**Computed band gap, Poisson's ratio and minimum optical phonon frequency for a set of crystals that contain chlorine**

Calculated values of the band gap, Poisson's ratio and minimum optical phonon frequency are presented for 9 crystals that contain chlorine. The calculations were carried out with SIESTA at the PBEsol level.

```
crystal    structure  band gap (eV)  Poisson's ratio  min. optical phonon at Γ (cm⁻¹)
LuH2Cl        P6/mmm            0.0             0.31                            12.93
RbICl2          R-3m            1.8             0.31                            30.29
Li4AgCl5      I4/mmm            2.1             0.30                            31.99
Li2AgCl3        Immm            2.7             0.31                            48.99
ScH2Cl        P6/mmm            0.0             0.30                            65.14
Li4BrCl3        R-3m            5.1             0.21                            69.98
Sr2H2BrCl       P4mm            3.9             0.26                            90.89
Ca2PCl          R-3m            1.4             0.24                            97.90
Li6BrClO2     P4/mmm            4.6             0.19                           115.99
```

On the whole, the data show an inverse tendency, with a lower Poisson's ratio mostly found alongside a higher minimum optical phonon frequency. Li2AgCl3 and Li4AgCl5 run counter to this tendency. The minimum optical phonon frequency of Li2AgCl3 (48.99 cm⁻¹) exceeds that of Li4AgCl5 (31.99 cm⁻¹), whereas the Poisson's ratio of Li2AgCl3 (0.31) is higher than that of Li4AgCl5 (0.30). The mean Poisson's ratio is 0.22 for the 3 crystals that contain bromine and 0.29 for all others.